The table lists the maximum shift of a host atom and outward shift of the neighbours of 8 point defects in crystals that contain silicon. All values were calculated with SevenNet-0 in SevenNet 0.13.0.

| crystal | crystal structure | defect | max. shift of a host atom (Å) | mean outward shift of neighbours (Å) |
|---|---|---|---|---|
| TiSi2O6 | C222 | O vacancy (next to 2 Si), cell of 35 atoms | 0.33 | −0.33 |
| Si14GeSn | Cm | Si vacancy (site 10 of 10), cell of 31 atoms | 0.69 | −0.24 |
| SiO2 | P4_2/mnm | Si vacancy, cell of 23 atoms | 0.16 | 0.12 |
| Si2Ge3C | P3m1 | Si-on-Ge antisite (next to 1 C), cell of 54 atoms | 0.08 | −0.08 |
| SiGeSn2 | P3m1 | Sn-on-Ge antisite (next to 1 Ge and 3 Sn), cell of 32 atoms | 0.14 | 0.14 |
| Si3N4 | Fd-3m | N vacancy, cell of 27 atoms | 0.23 | 0.04 |
| Si2Sn3 | R-3m | Si vacancy (next to 4 Sn), cell of 29 atoms | 1.85 | −0.47 |
| TiSiC2 | P3m1 | Ti-on-Si antisite (site 1 of 2), cell of 32 atoms | 0.11 | 0.10 |

As a rule, a larger maximum shift of a host atom goes with a smaller outward shift of the neighbours in this table. An exception is the Si vacancy in SiO2. Its maximum shift of a host atom of 0.16 Å is larger than the 0.08 Å of the Si-on-Ge antisite in Si2Ge3C. Its outward shift of the neighbours of 0.12 Å is larger than the −0.08 Å of the Si-on-Ge antisite in Si2Ge3C. Take the 3 crystals that contain tin. Their maximum shifts of a host atom average 0.89 Å. The remaining crystals average 0.18 Å.